**Computed values for crystals of three elements: mean nearest-neighbour distance, minimum direct gap and density**

Below, the mean nearest-neighbour distance, minimum direct gap and density of 8 crystals of three elements are shown. These values were obtained from rev-vdW-DF2 calculations in VASP.

| crystal | mean nearest-neighbour distance (Å) | minimum direct gap (eV) | density (g/cm³) |
|---|---|---|---|
| ScHO2 (Cmc2_1) | 1.54 | 4.397 | 3.06 |
| NaGaTe2 (R3m) | 2.98 | 0.448 | 4.49 |
| SrSnF4 (P4/nmm) | 2.28 | 3.651 | 4.91 |
| Ga2PI (R3m) | 2.57 | 0.932 | 4.38 |
| W2SeS3 (P2_1/m) | 2.44 | 1.381 | 8.04 |
| In2SeS (P-6m2) | 2.61 | 0.387 | 4.98 |
| LiAlO2 (P4mm) | 1.83 | 1.763 | 2.12 |
| Zn2SnTe3 (P3m1) | 2.72 | 1.005 | 5.22 |

A tendency is seen between minimum direct gap and mean nearest-neighbour distance. Where the minimum direct gap is larger, the mean nearest-neighbour distance is mostly smaller. NaGaTe2 is an exception. Its minimum direct gap is larger than that of In2SeS (0.448 eV against 0.387 eV). Yet its mean nearest-neighbour distance, 2.98 Å, is larger than that of In2SeS, 2.61 Å. The minimum direct gap ranges from 0.387 eV for In2SeS to 4.397 eV for ScHO2.